# Calculated outward shift of the neighbours and maximum shift of a host atom of arsenic vacancies

The outward shift of the neighbours and maximum shift of a host atom of 8 arsenic vacancies are given in the table below. None of these values is measured: each was calculated with PET-OMAD-S in UPET.

| crystal | crystal structure | defect | mean outward shift of neighbours (Å) | max. shift of a host atom (Å) |
|---|---|---|---|---|
| Y8SbAs3Te4 | R-3m | As vacancy, cell of 31 atoms | 0.02 | 0.0 |
| TaSiAs | P4/nmm | As vacancy, +1% biaxial strain in the (001) plane, cell of 23 atoms | 0.00 | 0.1 |
| ZrAs2 | Pnma | As vacancy (8-fold site), cell of 23 atoms | -0.06 | 0.2 |
| B4AsN3 | Pmm2 | As vacancy, cell of 31 atoms | -0.12 | 0.5 |
| AlGa2As3 | Imm2 | As vacancy (next to 1 Al and 3 Ga), cell of 29 atoms | -0.22 | 0.5 |
| Ga3SbAsP | Imm2 | As vacancy, cell of 29 atoms | -0.29 | 0.6 |
| Ga3Sb2As | P3m1 | As vacancy, cell of 23 atoms | -0.22 | 1.0 |
| AlBSbAs | Pmm2 | As vacancy, cell of 31 atoms | -0.58 | 2.2 |

The outward shift of the neighbours is largest for the As vacancy in Y8SbAs3Te4, at 0.02 Å, and smallest for the As vacancy in AlBSbAs, at -0.58 Å. The data suggest that the outward shift of the neighbours tends to decrease as the maximum shift of a host atom increases, even if not every crystal follows this.

The As vacancy in Ga3Sb2As goes against this. Its maximum shift of a host atom is larger than that of the As vacancy in Ga3SbAsP (1.0 Å against 0.6 Å), yet its outward shift of the neighbours is larger (-0.22 Å against -0.29 Å). Averaged over the 4 crystals that contain antimony, the outward shift of the neighbours is -0.27 Å, compared with -0.10 Å for the rest.